## Transverse speed of sound, elastic constant C13 and formation energy for a set of crystals that contain antimony

The following table collects the calculated transverse speed of sound, elastic constant C13 and formation energy of 12 crystals that contain antimony. The calculations were carried out in VASP at the r2SCAN level. No calculation enters the mean atomic mass, which is given by the formula of each crystal.

| crystal | structure | transverse speed of sound (km/s) | C13 (GPa) | mean atomic mass (u) | formation energy (eV/atom) |
|---|---|---|---|---|---|
| Ba2AgSbO6 | I4/m | 2.533 | 83.8 | 60.03 | -1.96 |
| RuSbO3 | R3c | 2.363 | 56.3 | 54.17 | -1.03 |
| GaInSb2 | P-4m2 | 2.171 | 34.5 | 107.02 | -0.22 |
| AlIn3Sb3N | P3m1 | 1.673 | 34.2 | 93.84 | 0.05 |
| CdSnSb2 | I-42d | 1.891 | 34.1 | 118.66 | -0.09 |
| Al2InSbAs2 | P3m1 | 2.706 | 32.1 | 73.40 | -0.38 |
| GaHgSbS | R3m | 2.011 | 30.9 | 106.03 | -0.29 |
| GaHgSbSe | R3m | 1.903 | 30.5 | 117.76 | -0.29 |
| In6SbAs5 | P3m1 | 2.186 | 30.5 | 98.77 | -0.35 |
| Ga2In5Sb7 | R3m | 2.049 | 25.8 | 111.85 | -0.22 |
| SrCd2Sb2 | P-3m1 | 1.868 | 23.7 | 111.19 | -0.65 |
| Mg3Sb2 | P-3m1 | 2.188 | 21.8 | 63.29 | -0.48 |

The transverse speed of sound and the mean atomic mass tend to move in opposite directions across the table. A counterexample is provided by Ga2In5Sb7 and AlIn3Sb3N. The transverse speed of sound is 2.049 km/s for Ga2In5Sb7 and 1.673 km/s for AlIn3Sb3N, so that of Ga2In5Sb7 is higher. The mean atomic mass is 111.85 u for Ga2In5Sb7 and 93.84 u for AlIn3Sb3N, so that of Ga2In5Sb7 is higher. For GaInSb2 and Mg3Sb2, nearly equal values of transverse speed of sound (2.171 km/s, 2.188 km/s) are accompanied by clearly different values of mean atomic mass (107.02 u, 63.29 u).